Using VASP at the PBEsol level, we calculated the bulk modulus, maximum zone-centre phonon frequency without LO shift, formation energy and density of states near the Fermi level of 6 crystals of space group Pmmm. The results are tabulated below.

| crystal | bulk modulus (GPa) | max. phonon at Γ, no LO shift (cm⁻¹) | formation energy (eV/atom) | DOS within 0.2 eV of the Fermi level (states/eV per atom) |
|---|---|---|---|---|
| Sn3Sb | 57.24 | 133.19 | -0.001 | 0.54 |
| Ti2TaAl3 | 135.74 | 326.90 | -0.357 | 0.65 |
| Zn2NiPt | 188.14 | 237.75 | -0.411 | 0.26 |
| Co3Ni2Ru | 242.81 | 266.16 | 0.093 | 1.31 |
| NbCoRuMo | 263.38 | 267.48 | -0.028 | 1.07 |
| Ru3W | 337.14 | 206.68 | 0.072 | 0.95 |

The formation energy ranges from -0.411 eV/atom for Zn2NiPt to 0.093 eV/atom for Co3Ni2Ru. There is a broad tendency for a higher formation energy to go with a higher density of states near the Fermi level. The tendency does not hold for Sn3Sb and Ti2TaAl3. The formation energy is -0.001 eV/atom for Sn3Sb and -0.357 eV/atom for Ti2TaAl3, while the density of states near the Fermi level is 0.54 states/eV per atom and 0.65 states/eV per atom respectively, so the density of states near the Fermi level of Sn3Sb is lower.